The table lists the maximum shift of a host atom and defect formation energy of 8 titanium interstitials, calculated with PET-OMat-S in UPET 0.3.1.

```
crystal     crystal structure                             defect  max. shift of a host atom (Å)  defect formation energy (eV)
CaTi4P6O24                R-3  Ti interstitial, cell of 36 atoms                            0.4                         -0.53
TiSi                     Pnma  Ti interstitial, cell of 33 atoms                            2.2                          5.00
Ti2SnB               P6_3/mmc  Ti interstitial, cell of 33 atoms                            0.7                          4.24
TiWC2                   P-6m2  Ti interstitial, cell of 33 atoms                            0.2                          1.86
Ti                     P6/mmm  Ti interstitial, cell of 37 atoms                            0.4                          4.00
BaTiSi3O9               P-6c2  Ti interstitial, cell of 29 atoms                            0.4                          3.43
Ti8C5                    R-3m  Ti interstitial, cell of 27 atoms                            0.5                          6.10
Ba2HfTiO6               Fm-3m  Ti interstitial, cell of 41 atoms                            0.5                          5.12
```

The maximum shift of a host atom is largest for the Ti interstitial in TiSi and smallest for the Ti interstitial in TiWC2, at 2.2 Å and 0.2 Å. A higher defect formation energy tends to go with a larger maximum shift of a host atom. Exceptions exist. For the Ti interstitial in Ti8C5, the defect formation energy is 6.10 eV and the maximum shift of a host atom 0.5 Å, for the Ti interstitial in TiSi they are 5.00 eV and 2.2 Å, so the defect formation energy of the Ti interstitial in Ti8C5 is higher while its maximum shift of a host atom is smaller.